### Minimum direct gaps for crystals that contain oxygen

This memo covers 12 crystals that contain oxygen. Their minimum direct gaps were calculated with CP2K using PBE, and the results are tabulated below. The mean atomic mass column comes from the formula alone and involves no calculation. The calculations do not indicate which of these crystals can be made. Some have so far been described only on paper.

| crystal | structure | minimum direct gap (eV) | mean atomic mass (u) |
|---|---|---|---|
| LuAlSi2O7 | C2/m | 4.97 | 33.6 |
| In2O3 | Pbca | 0.83 | 55.5 |
| CeO2 | rutile | 2.10 | 57.4 |
| TiSi3O8 | Pmm2 | 1.63 | 21.7 |
| MgHf2CdO6 | R3 | 3.58 | 59.0 |
| Ba7CaZr8O24 | Pm-3m | 3.10 | 52.9 |
| AgNbO3 | C2/c | 2.42 | 49.8 |
| SiSn3O8 | P2/m | 0.94 | 42.7 |
| NaTaO3 | cubic perovskite | 3.24 | 50.4 |
| KHf2BiO6 | C2/m | 3.20 | 70.1 |
| SiCO4 | P-6m2 | 5.62 | 17.3 |
| AlIn2Cu3O6 | C2/m | 0.94 | 45.3 |

No clear trend links minimum direct gap with mean atomic mass across these crystals.